Here the calculated shear modulus, Debye temperature and volume per atom are shown for 7 crystals of space group Fm-3m. The values come from PBEsol calculations carried out in VASP 6.6.1.

```
crystal     shear modulus (GPa)  elastic Debye temperature (K)  volume per atom (Å³)
Tl2SiF6                       6                            133                 16.46
Cs2GeCl6                      6                            145                 29.53
Cs2InAgCl6                   12                            188                 27.98
KW3                          56                            259                 17.33
Pd6SnPb                      61                            293                 16.08
VMo3                        112                            465                 14.72
Ca2HfGeO6                    87                            554                 11.78
```

Of the crystals in the table, Cs2GeCl6 has the largest volume per atom, at 29.53 Å³, and Ca2HfGeO6 has the smallest, at 11.78 Å³. Across most of the table, the crystals with a higher shear modulus are the ones with a smaller volume per atom. Tl2SiF6 and Cs2InAgCl6 are one counterexample. The shear modulus of Cs2InAgCl6 (12 GPa) is higher than that of Tl2SiF6 (6 GPa), but the volume per atom of Cs2InAgCl6 (27.98 Å³) is larger than that of Tl2SiF6 (16.46 Å³).